# A comparison of crystals of space group Pm by bulk modulus, Young's modulus and minimum optical phonon frequency

For this report I calculated the bulk modulus, Young's modulus and minimum optical phonon frequency of 15 crystals of space group Pm with MACE-MPA-0, using MACE, and the results are collected in the table.

| crystal | bulk modulus (GPa) | Young's modulus (GPa) | min. optical phonon at Γ (cm⁻¹) |
|---|---|---|---|
| LiAgCO3 | 33.57 | 28 | 25.2 |
| MgMnCd2S4 | 53.78 | 41 | 39.4 |
| AlGa2BAs4 | 69.86 | 87 | 66.5 |
| Ti2SnPb3O9 | 73.73 | 95 | 40.2 |
| Cu5AgSn2 | 96.27 | 75 | 45.6 |
| Al3Ni2Cu | 129.10 | 139 | 111.4 |
| Ti3CoSi4 | 145.44 | 184 | 109.0 |
| ZrHfNiP | 150.79 | 198 | 86.7 |
| Co5Cu2Ag | 158.52 | 156 | 77.5 |
| MgBe3O4 | 172.99 | 230 | 219.1 |
| Ta3NiSi4 | 200.72 | 172 | 79.1 |
| Ta2VCN2 | 215.10 | 184 | 84.6 |
| TiSi2SnO8 | 223.13 | 332 | 118.1 |
| Ti2V2CN | 236.14 | 263 | 82.1 |
| Nb3Pt4WSi4 | 267.70 | 225 | 70.1 |

I found the highest Young's modulus for TiSi2SnO8, at 332 GPa, while the lowest belongs to LiAgCO3, at 28 GPa. There is a rough trend in the table. The crystals with a higher Young's modulus usually also have a higher bulk modulus.

An example that breaks the pattern is ZrHfNiP compared with Ta3NiSi4. Its Young's modulus (198 GPa) is higher than that of Ta3NiSi4 (172 GPa), and still its bulk modulus (150.79 GPa) is lower than the 200.72 GPa of Ta3NiSi4. Averaged over the 3 crystals that contain silver, the Young's modulus is 86 GPa. For the remaining crystals the average is 179 GPa.